# Calculated density of states near the Fermi level and mean nearest-neighbour distance of crystals of three elements

This table summarizes calculated values of density of states near the Fermi level and mean nearest-neighbour distance for 20 crystals of three elements. Each value comes from PBEsol, as implemented in the unnamed code.

```
crystal               DOS within 0.2 eV of the Fermi level (states/eV per atom)  mean nearest-neighbour distance (Å)
ZnSnSe2 (R-3m)                                                            0.157                               2.7471
Rb2OsBr6 (Fm-3m)                                                          0.551                               2.7386
Zr3W3Sb2 (R32)                                                            0.469                               2.7179
ZnNiAg2 (P4/mmm)                                                          0.285                               2.7152
Ru6WMo (P-6m2)                                                            0.984                               2.6689
TiAl2Ni (Pmc2_1)                                                          0.770                               2.6185
LiAlSi (P4/nmm)                                                           0.173                               2.5787
ZnPd5Se (P4/mmm)                                                          0.249                               2.5724
SiGe2Sn (R3m)                                                             0.065                               2.4764
Al5Co4Pt (P4/mmm)                                                         0.350                               2.4707
CaCd3O4 (Pm-3m)                                                           0.103                               2.3528
VNiSi (half-Heusler)                                                      1.324                               2.3471
Ti2InN (R3m)                                                              0.582                               2.2957
Ge3Sn2C (P3m1)                                                            0.124                               2.2930
Cu2ClF (P4/mmm)                                                           0.137                               2.2259
TaW2N3 (P-6m2)                                                            0.409                               2.1880
FeCoB2 (Pmn2_1)                                                           0.631                               1.9499
TiFeO3 (R-3)                                                              0.392                               1.9196
TaSiN2 (P3m1)                                                             0.687                               1.8340
FeBO3 (R-3c)                                                              0.553                               1.5107
```

Of all entries, ZnSnSe2 shows the largest mean nearest-neighbour distance and FeBO3 the smallest. For these crystals, the density of states near the Fermi level and the mean nearest-neighbour distance appear to vary independently of one another.